**Calculated band gaps of crystals of space group P2_1/c**

The table lists the band gaps of 7 crystals of space group P2_1/c, as calculated with RPBE in GPAW. All calculations use crystal structures that had previously been relaxed with PBEsol. The column of mean atomic mass requires no calculation, as it is determined by the formula.

| crystal | band gap (eV) | mean atomic mass (u) |
|---|---|---|
| RuSbS | 1.0 | 85.0 |
| HfO2 | 4.0 | 70.2 |
| Cd3TeO6 | 0.7 | 56.1 |
| Sr2HfNbO6 | 0.0 | 54.3 |
| GeSnO4 | 0.9 | 42.6 |
| ZrO2 | 3.5 | 41.1 |
| SiGeO4 | 2.8 | 27.5 |

Of all crystals listed, HfO2 has the largest band gap (4.0 eV), while Sr2HfNbO6 has the smallest (0.0 eV). No clear connection between the mean atomic mass and the band gap can be seen among these crystals.

Measured band gaps are usually larger than those calculated with RPBE.